# The band gap and effective hole mass of crystals of space group P4/nmm that contain fluorine

For 8 crystals of space group P4/nmm that contain fluorine, the band gap and effective hole mass given below were calculated with PBEsol using VASP. Mean atomic masses in the table follow from the formulas and are not outputs of the calculations.

\begin{tabular}{lrrr}
\hline
crystal & band gap (eV) & mean atomic mass (u) & hole mass (mₑ) \\
\hline
SrCdAsF & 0.94 & 73.5 & 0.30 \\
BaCuSF & 1.50 & 63.0 & 0.87 \\
SrCdSbF & 0.70 & 85.2 & 0.28 \\
BaAgSF & 1.47 & 74.1 & 0.76 \\
CsRbMnHgF6 & 1.41 & 58.8 & 0.65 \\
SrCdF4 & 3.69 & 46.0 & 2.46 \\
BaAuTeF & 0.62 & 120.2 & 0.36 \\
BaAuSF & 0.51 & 96.3 & 0.62 \\
\hline
\end{tabular}

The band gap ranges from 0.51 eV for BaAuSF to 3.69 eV for SrCdF4. Where the mean atomic mass is higher, the band gap is usually smaller. Take BaCuSF and CsRbMnHgF6. The mean atomic mass of BaCuSF is higher, 63.0 u against 58.8 u, but its band gap, 1.50 eV, is larger than that of CsRbMnHgF6, 1.41 eV. Replacing one element by the heavier members of its group lowers the band gap at every step: BaCuSF 1.50 eV, BaAgSF 1.47 eV, BaAuSF 0.51 eV. The band gaps from PBEsol are, as a rule, lower than measured band gaps. Such calculations leave open whether each of these crystals can be synthesized. Some of them have been described only theoretically.